Films with (110) faces and their computed work function and density of states near the Fermi level

For 9 films with (110) faces, the following table gives the work function and density of states near the Fermi level. These values come from calculations with PBEsol, carried out in GPAW. Before these calculations, the crystal structures had been relaxed with a different method, namely LDA.

```
crystal              crystal structure                    film  work function (eV)  DOS within 0.2 eV of the Fermi level (states/eV per atom)
Ba2SrMg3Sc3Cd3(110)                  –  8 Å, Ba at the surface                2.88                                                      1.006
HfC(110)                     rock salt                   4.9 Å                3.65                                                      0.477
LiInO(110)                      P4/mmm                  10.4 Å                3.99                                                      0.144
TaC(110)                   zinc blende                   8.4 Å                4.19                                                      0.344
InIrBi(110)               half-Heusler                   9.1 Å                4.36                                                      0.553
WAs(110)                        I4_1md                   5.9 Å                4.55                                                      0.619
NbAlRu2(110)                   Heusler                   8.6 Å                4.57                                                      0.563
HgPd(110)                       P4/mmm                  12.7 Å                4.57                                                      0.287
CoNiSiSn(110)                     P4mm                   9.1 Å                4.60                                                      0.693
```

In this table, the density of states near the Fermi level and the work function show no clear relation to each other. Of all the crystals in the table, CoNiSiSn(110) has the largest work function, at 4.60 eV, whereas Ba2SrMg3Sc3Cd3(110) has the smallest work function, at 2.88 eV.